### Point defects in crystals that contain fluorine: distance to the site's neighbours, substitution energy and change in volume per atom

For this exercise I calculated the distance to the site's neighbours, substitution energy and change in volume per atom of 9 point defects in crystals that contain fluorine with SevenNet-0, running SevenNet, and collected the results in the table below.

```
crystal	crystal structure	defect	mean distance to neighbours (Å)	substitution energy (eV)	change in volume (%)
LiF	I4/mmm	Cd-doped, +0.5% biaxial strain in the (001) plane, cell of 32 atoms	2.3241	4.7	7.644
Ca3PbF8	Pm-3m	Cl-doped, cell of 24 atoms	2.8268	2.8	4.890
Li6ClF5	P2/m	S-doped, cell of 24 atoms	2.4061	5.0	4.443
KBe2BO3F2	R32	Si-doped, cell of 36 atoms	1.6281	1.9	2.869
CaF2	fluorite	S-doped, cell of 48 atoms	2.6008	5.8	2.822
MgZnF4	Cmmm	Ga-doped, −2% biaxial strain in the (001) plane, cell of 24 atoms	1.9817	0.6	0.009
BaMgCl2F2	Cm	O-doped, cell of 24 atoms	2.0097	1.9	-0.096
Cs2NaInF6	Fm-3m	Li-doped, cell of 40 atoms	2.4417	0.2	-0.361
CsCdF3	cubic perovskite	Ba-doped, cell of 40 atoms	3.0028	-3.1	-0.503
```

The largest change in volume per atom in the table belongs to Cd-doped LiF (7.644 %), the smallest to Ba-doped CsCdF3 (-0.503 %). As a rule, where the change in volume per atom is larger, the substitution energy is higher too. Compare Cl-doped Ca3PbF8 with S-doped CaF2: with change in volume per atom values of 4.890 % and 2.822 %, the change in volume per atom of Cl-doped Ca3PbF8 is larger. Its substitution energy, however, is lower, at 2.8 eV against 5.8 eV. For the defect energies, the defects are neutral and any atom added or removed is exchanged with its pure element.